## Computed volume per atom, formation energy and density of states near the Fermi level for crystals of space group P4/nmm

The table that follows reports the volume per atom, formation energy and density of states near the Fermi level of 12 crystals of space group P4/nmm, each calculated with PBEsol in the unnamed plane-wave code.

| crystal | volume per atom (Å³) | formation energy (eV/atom) | DOS within 0.2 eV of the Fermi level (states/eV per atom) |
|---|---|---|---|
| LuS2 | 18.01 | −1.70 | 0.139 |
| CaNiBN | 11.45 | −0.94 | 0.146 |
| HfTiC2 | 11.14 | −0.91 | 0.150 |
| MgSnP | 22.27 | −0.27 | 0.194 |
| ZrNbN2 | 11.15 | −1.54 | 0.375 |
| ZrCuGe2 | 16.09 | −0.57 | 0.419 |
| ThNi2P2 | 14.73 | −1.12 | 0.452 |
| LaMnPO | 16.26 | −1.97 | 0.577 |
| ZrCu | 16.84 | −0.14 | 0.587 |
| LiNiBC | 10.72 | 0.53 | 0.647 |
| LaAlGe | 22.30 | −0.54 | 0.685 |
| SmClO | 17.16 | −2.87 | 2.390 |

The formation energy ranges from −2.87 eV/atom for SmClO up to 0.53 eV/atom for LiNiBC. Across these crystals, knowing the formation energy says little about the density of states near the Fermi level.

The calculations do not establish that every crystal listed here can be made, and a few of them exist only on paper.